## Results for crystals of four elements: mean nearest-neighbour distance and formation energy

The following table gives 7 crystals of four elements together with their mean nearest-neighbour distance and formation energy, as obtained from PET-OMAD-S calculations run in UPET. The mean atomic mass was not obtained from the calculations but simply worked out from each formula.

\begin{tabular}{lrrrr}
\hline
crystal & structure & mean atomic mass (u) & mean nearest-neighbour distance (Å) & formation energy (eV/atom) \\
\hline
LiAgPtSn & F-43m & 107 & 2.77 & -0.430 \\
TiNbSi2Ge2 & F222 & 57 & 2.57 & -0.563 \\
ZnAu2SnSe4 & Ama2 & 112 & 2.49 & -0.160 \\
Al3GaSbAs3 & Cm & 62 & 2.48 & -0.320 \\
ZnCd2Hg2S5 & Cm & 85 & 2.45 & -0.485 \\
LiIn2AgS4 & I-4 & 59 & 2.44 & -0.692 \\
HfTi2CN2 & Imm2 & 52 & 2.13 & -1.648 \\
\hline
\end{tabular}

A higher mean atomic mass and a higher formation energy tend to go together in these crystals, even if not every crystal fits the pattern. LiAgPtSn and Al3GaSbAs3 are an example that does not fit. Although the mean atomic mass of LiAgPtSn is higher (107 u, versus 62 u for Al3GaSbAs3), its formation energy is lower (-0.430 eV/atom, versus -0.320 eV/atom). The formation energy is highest for ZnAu2SnSe4 (-0.160 eV/atom) and lowest for HfTi2CN2 (-1.648 eV/atom).